For 14 crystals of three elements, the density of states near the Fermi level and net spin moment per atom were computed with optB88-vdW using SIESTA, and the results are given in the table. The calculations start from structures previously relaxed with r2SCAN. Values of the mean atomic mass come from the chemical formula alone and are not outputs of the calculations.

```
crystal	structure	DOS within 0.2 eV of the Fermi level (states/eV per atom)	net moment per atom (μB)	mean atomic mass (u)
Fe2IrSn	F-43m	0.58	1.32	105.66
TiCoGe	P-62m	0.91	0.00	59.81
NaMoF6	Fm-3m	0.99	0.12	29.12
MnCo2Se4	C2/m	0.56	0.65	69.81
TiAlCu	Imma	0.82	0.30	46.13
CoBiO3	R3m	0.72	0.29	63.18
TiMn2Ga5	I4/mmm	0.39	0.64	63.29
MnBiO3	R3m	0.13	0.80	62.38
Fe2PtSn	F-43m	0.50	1.36	106.37
Fe2NiSn	F-43m	0.70	1.29	72.27
BiFeO3	R3m	0.73	0.88	62.56
Fe2RuSn	F-43m	0.67	1.30	82.87
TiFeO3	R3c	0.53	0.80	30.34
CrCo2Se4	C2/m	0.50	0.54	69.39
```

Crystals with a higher mean atomic mass generally have a larger net spin moment per atom as well. Compared with TiFeO3, CoBiO3 has a higher mean atomic mass (63.18 u versus 30.34 u) but a smaller net spin moment per atom (0.29 μB versus 0.80 μB), contrary to the general pattern.

Although the mean atomic mass of CoBiO3 (63.18 u) is close to that of BiFeO3 (62.56 u), the two crystals differ markedly in net spin moment per atom, with 0.29 μB and 0.88 μB. A mean net spin moment per atom of 1.32 μB is found for the 4 crystals that contain tin, against 0.50 μB for all others in the table. The largest net spin moment per atom belongs to Fe2PtSn (1.36 μB), the smallest to TiCoGe (0.00 μB).